## Density of states near the Fermi level and density of crystals of three elements

The table lists the density of states near the Fermi level and density of 10 crystals of three elements, all calculated with rev-vdW-DF2 in VASP 6.6.1.

```
crystal,DOS within 0.2 eV of the Fermi level (states/eV per atom),density (g/cm³)
Co3Ni2Ag (P-3m1),1.2,9.4
ReSnTe4 (P3m1),0.9,8.0
VWO4 (I-4m2),0.4,8.0
ReSnSe4 (P-6m2),0.6,7.5
CdTe2C (R3m),0.5,6.5
Si2SnC (R3m),0.3,4.5
NbSnS4 (P-3m1),0.4,4.5
NbFeS4 (P-6m2),0.7,4.4
SiPI (P3m1),0.3,4.3
Si4GeC3 (R3m),0.2,3.4
```

Sort by density of states near the Fermi level and the density mostly climbs along, though a few crystals step out of line. Compare NbFeS4 and VWO4. The density of states near the Fermi level of NbFeS4 is higher (0.7 states/eV per atom against 0.4 states/eV per atom), but its density is lower (4.4 g/cm³ against 8.0 g/cm³). The 3 crystals that contain silicon have a mean density of states near the Fermi level of 0.3 states/eV per atom. For the others it is 0.7 states/eV per atom. The density of states near the Fermi level spans from Si4GeC3, at 0.2 states/eV per atom, to Co3Ni2Ag, at 1.2 states/eV per atom.